Helium interstitials: defect formation energy and maximum shift of a host atom

For 11 helium interstitials, defect formation energy and maximum shift of a host atom were calculated with MACE-MPA-0 in MACE, and the table gives the results.

| crystal | crystal structure | defect | defect formation energy (eV) | max. shift of a host atom (Å) |
|---|---|---|---|---|
| Rh | fcc | He interstitial, cell of 28 atoms | 0.43 | 0.00 |
| Nb3S4 | P6_3/m | He interstitial, cell of 29 atoms | −0.23 | 0.00 |
| GaIn3P4 | P-43m | He interstitial, cell of 33 atoms | 0.47 | 0.01 |
| MgZnO2 | P3m1 | He interstitial, cell of 37 atoms | 0.51 | 0.01 |
| TiO2 | Pbcn | He interstitial, cell of 25 atoms | 0.91 | 0.02 |
| Si3GeO8 | Cmmm | He interstitial, cell of 25 atoms | 0.86 | 0.04 |
| CaH2 | Pnma | He interstitial, cell of 25 atoms | 0.31 | 0.04 |
| ThAu2 | P6/mmm | He interstitial, cell of 37 atoms | 0.54 | 0.05 |
| MoN | P6_3mc | He interstitial, cell of 33 atoms | 0.64 | 0.10 |
| Na2CdSiO4 | C222_1 | He interstitial, cell of 33 atoms | 0.26 | 0.30 |
| Ba2SrP2O8 | R-3m | He interstitial, cell of 27 atoms | 0.44 | 0.36 |

The defect formation energy is highest for the He interstitial in TiO2 and lowest for the He interstitial in Nb3S4. Maximum shift of a host atom and defect formation energy show no clear relation in this table. Energies are given for neutral defects, with the pure elements as the source and sink of atoms.